## Films that contain lead: calculated band gap, ionisation energy and electron affinity

For 8 films that contain lead, the band gap, ionisation energy and electron affinity were calculated with HSE06@PBE. The program used was GPAW 26.7.0. The table below shows the results. The crystal structures were relaxed beforehand with a different method, PBEsol.

\begin{tabular}{lrrrrr}
\hline
crystal & crystal structure & film & band gap (eV) & ionisation energy (eV) & electron affinity (eV) \\
\hline
SnPb2TeSe2(010) & Imm2 & 9.3 Å & 0.734 & 4.37 & 3.637 \\
Pb3TeSe2(010) & P2\_1/m & 6.6 Å & 0.951 & 4.82 & 3.866 \\
GePbSe2(110) & – & 9 Å, Ge at the surface & 1.133 & 5.54 & 4.410 \\
PbSnS2(10-10) & R-3m & 4.8 Å & 1.426 & 5.20 & 3.778 \\
CdPbSe2(100) & Pmn2\_1 & 8.1 Å & 1.818 & 5.60 & 3.778 \\
SnPbSeS(11-20) & R3m & 4.2 Å & 1.883 & 5.08 & 3.198 \\
Pb2P2S7(001) & C2 & 14.6 Å & 2.556 & 6.37 & 3.816 \\
SrPbF4(11-20) & R-3m & 4.1 Å & 6.478 & 7.63 & 1.155 \\
\hline
\end{tabular}

The band gap and the ionisation energy tend to rise together: a larger band gap usually goes with a higher ionisation energy. The tendency does not hold for SnPbSeS(11-20) and GePbSe2(110). For SnPbSeS(11-20), the band gap is 1.883 eV and the ionisation energy is 5.08 eV. For GePbSe2(110), they are 1.133 eV and 5.54 eV. So SnPbSeS(11-20) has the larger band gap but the lower ionisation energy. If we take the 5 crystals that contain selenium, their average ionisation energy is 5.08 eV. The remaining crystals average 6.40 eV.